# Computed Fermi velocity and maximum atomic spin moment of crystals that contain zinc

Below are the Fermi velocity and maximum atomic spin moment of 6 crystals that contain zinc. All values come from LDA calculations run in GPAW 26.7.0. Before these calculations, all structures were relaxed with PBEsol.

```
crystal  structure  mean Fermi velocity (×10⁵ m/s)  max. spin moment of an atom (μB)
ZnFeO2      P4/mmm                            3.67                               2.4
MnZnSe2      P-6m2                            2.45                               4.1
ScVZn2      P4/mmm                            1.86                               0.8
MnZnTe2      P-6m2                            2.38                               3.9
LaMnZn2     P4/mmm                            3.42                               3.1
MnZn2       P4/mmm                            3.30                               2.6
```

The Fermi velocity is highest for ZnFeO2 (3.67 ×10⁵ m/s) and lowest for ScVZn2 (1.86 ×10⁵ m/s). The Fermi velocity does not follow the maximum atomic spin moment in any obvious way here.